## Results for crystals that contain hydrogen: elastic constant C11 and density

The values below are elastic constant C11 and density of 16 crystals that contain hydrogen, computed with PET-OMAD-S as implemented in UPET 0.3.1.

| crystal | structure | C11 (GPa) | density (g/cm³) |
|---|---|---|---|
| Li3AgH8N4 | I-4 | 42.4 | 2.388 |
| BeH2 | P3_121 | 48.4 | 0.834 |
| KHF2 | I4/mcm | 50.5 | 2.427 |
| Na2HCl | P4/mbm | 59.7 | 1.891 |
| MgH2 | rutile | 71.0 | 1.453 |
| AlH3 | R-3c | 73.0 | 1.548 |
| Sr2HgH6 | I4/mmm | 74.7 | 5.699 |
| CaH2 | fluorite | 92.1 | 1.828 |
| Li2PdH4 | I4/mmm | 94.6 | 3.292 |
| Ca2AsH | P4/mmm | 97.5 | 3.058 |
| LiZnH2 | P4/mmm | 101.2 | 3.444 |
| BaAlSiH | P3m1 | 119.2 | 3.944 |
| Zn2AsH | P4/mmm | 122.8 | 6.200 |
| ZnCuH2 | P4/mmm | 128.0 | 6.672 |
| SrGaSiH | P3m1 | 133.0 | 4.292 |
| ZrZnH6 | R-3m | 177.9 | 5.086 |

The density ranges from 0.834 g/cm³ for BeH2 to 6.672 g/cm³ for ZnCuH2. The elastic constant C11 generally follows the density: a higher density mostly comes with a higher elastic constant C11.

Against this tendency, Li3AgH8N4 combines a higher density than MgH2 (2.388 g/cm³ against 1.453 g/cm³) with an elastic constant C11 that is lower (42.4 GPa against 71.0 GPa). The 4 crystals that contain zinc have a mean density of 5.351 g/cm³, the others a mean of 2.721 g/cm³.